Band gap, ionisation energy and electron affinity calculated for films that contain hafnium

GPAW 26.7.0 calculations at the PBEsol level were carried out for 8 films that contain hafnium, and the resulting band gap, ionisation energy and electron affinity are tabulated below. Prior to these calculations, all structures were relaxed using PBE.

\begin{tabular}{lrrrrr}
\hline
crystal & crystal structure & film & band gap (eV) & ionisation energy (eV) & electron affinity (eV) \\
\hline
HfC(110) & zinc blende & 7.1 Å & 0.328 & 3.39 & 3.062 \\
Zr2HfO6(010) & – & 8 Å, Hf at the surface & 2.146 & 4.00 & 1.850 \\
ZrHfO4(010) & Pmmn & 5.4 Å & 2.567 & 4.92 & 2.355 \\
Hf2Sn3O10(110) & – & 7 Å, Hf at the surface & 1.653 & 6.09 & 4.439 \\
HfSnO4(010) & P2\_1/m & 5.2 Å & 1.553 & 6.20 & 4.645 \\
HfTiO4(100) & I-4m2 & 7.8 Å & 2.961 & 6.91 & 3.953 \\
HfO2(001) & P2\_1/c & 13.2 Å & 3.736 & 7.12 & 3.382 \\
ZrHfTi2O8(100) & I-4m2 & 6.8 Å & 3.026 & 7.27 & 4.243 \\
\hline
\end{tabular}

Among the crystals listed, HfO2(001) has the largest band gap, at 3.736 eV, and HfC(110) the smallest, at 0.328 eV. Where the band gap is larger, the ionisation energy is, as a rule, higher too. This tendency is not followed by Zr2HfO6(010) and HfSnO4(010). Although Zr2HfO6(010) has the larger band gap (2.146 eV against 1.553 eV), its ionisation energy is lower (4.00 eV against 6.20 eV).